Table 1 lists the volume per atom, density and formation energy of 13 crystals of space group C2/m, calculated at the PBEsol level with VASP. Unlike the other columns, the mean atomic mass is obtained from the formula rather than from the calculations.

| crystal | volume per atom (Å³) | mean atomic mass (u) | density (g/cm³) | formation energy (eV/atom) |
|---|---|---|---|---|
| Zr4Hf3N7 | 11.6 | 71 | 10.208 | -1.9799 |
| HfMo4N5 | 10.3 | 63 | 10.164 | -0.6930 |
| Hf3GeO8 | 11.6 | 61 | 8.783 | -3.1233 |
| In3Ag2Sn | 22.0 | 113 | 8.533 | 0.0434 |
| Sn6C5 | 15.1 | 70 | 7.742 | 1.1309 |
| LaAgW2O8 | 13.6 | 62 | 7.545 | -2.3058 |
| Lu2Sn2O7 | 15.2 | 64 | 6.924 | -2.5888 |
| Ge3Sn2Se5 | 23.4 | 85 | 6.028 | -0.3103 |
| YInBN3 | 12.3 | 43 | 5.756 | -0.2086 |
| HfNbAl6 | 16.3 | 54 | 5.524 | -0.4103 |
| Sn2OF5 | 14.4 | 44 | 5.027 | -2.3073 |
| Sc5AlN6 | 10.8 | 28 | 4.319 | -1.9165 |
| LiN3 | 10.6 | 12 | 1.924 | -0.2431 |

Crystals with a higher density tend to have a higher mean atomic mass as well. Exceptions do occur. Hf3GeO8 has a higher density than Ge3Sn2Se5 (8.783 g/cm³ against 6.028 g/cm³), yet its mean atomic mass is lower (61 u against 85 u). A larger volume per atom (23.4 Å³ against 11.6 Å³) makes Ge3Sn2Se5 the less dense of the two, although its atoms are heavier than those of Hf3GeO8. This follows from density being the mean atomic mass over the volume per atom. Separating the 4 crystals that contain hafnium from the rest gives mean densities of 8.670 g/cm³ and 5.978 g/cm³, respectively. Of all entries, Zr4Hf3N7 has the highest density (10.208 g/cm³) and LiN3 the lowest (1.924 g/cm³).